# Crystals of two elements compared by band gaps

We ran HSE06 calculations in VASP for 12 crystals of two elements, and the table gives their band gaps. The crystal structures had been relaxed with r2SCAN before these calculations. The mean atomic mass needs no calculation, since the formula already fixes it.

| crystal | structure | band gap (eV) | mean atomic mass (u) |
|---|---|---|---|
| WAs2 | P6_222 | 0.000 | 111.23 |
| InAu3 | Cu3Au type | 0.000 | 176.43 |
| TaIr3 | Cu3Au type | 0.000 | 189.40 |
| InBi | zinc blende | 0.000 | 161.90 |
| PbS2 | I4/mcm | 0.557 | 90.44 |
| LuN | rock salt | 0.894 | 94.49 |
| BAs | R-3m | 0.955 | 42.87 |
| ScN | WC type | 0.962 | 29.48 |
| WSe3 | P4/ncc | 1.080 | 105.19 |
| BAs | zinc blende | 1.859 | 42.87 |
| SeO3 | R-3c | 2.219 | 31.74 |
| WO3 | P4/ncc | 2.355 | 57.96 |

There is a tendency for the mean atomic mass to be lower in crystals whose band gap is larger. WO3 and ScN go against this. The band gap is 2.355 eV for WO3 and 0.962 eV for ScN, while the mean atomic mass is 57.96 u for WO3 and 29.48 u for ScN, so WO3 has the higher mean atomic mass despite its larger band gap.